The surface energy and mean nearest-neighbour distance of 8 films with (110) faces that contain cobalt are given in the table below. None of these values is measured: each was calculated with CHGNet 0.3.0 in the chgnet package.

\begin{tabular}{lrrrr}
\hline
crystal & crystal structure & film & surface energy (J/m²) & mean nearest-neighbour distance (Å) \\
\hline
Co(110) & fcc & 8.6 Å & 1.711 & 2.39 \\
Co2NiIr(110) & Pmmm & 4.2 Å & 1.556 & 2.45 \\
Fe3CoB2(110) & Fmm2 & 7.2 Å & 1.474 & 2.01 \\
TiCo(110) & CsCl type & 6.3 Å & 1.314 & 2.51 \\
CoPt(110) & P4/mmm & 11.3 Å & 1.281 & 2.56 \\
TiTaCoRu(110) & P4mm & 4.3 Å & 1.230 & 2.46 \\
FeCo2Si(110) & Heusler & 3.9 Å & 1.054 & 2.33 \\
TiCo2Sn(110) & Heusler & 8.5 Å & 0.623 & 2.43 \\
\hline
\end{tabular}

I could not find a clear connection between the surface energy and the mean nearest-neighbour distance in these results. CoPt(110) comes out with the largest mean nearest-neighbour distance in the table, 2.56 Å, whilst Fe3CoB2(110) has the smallest mean nearest-neighbour distance, 2.01 Å.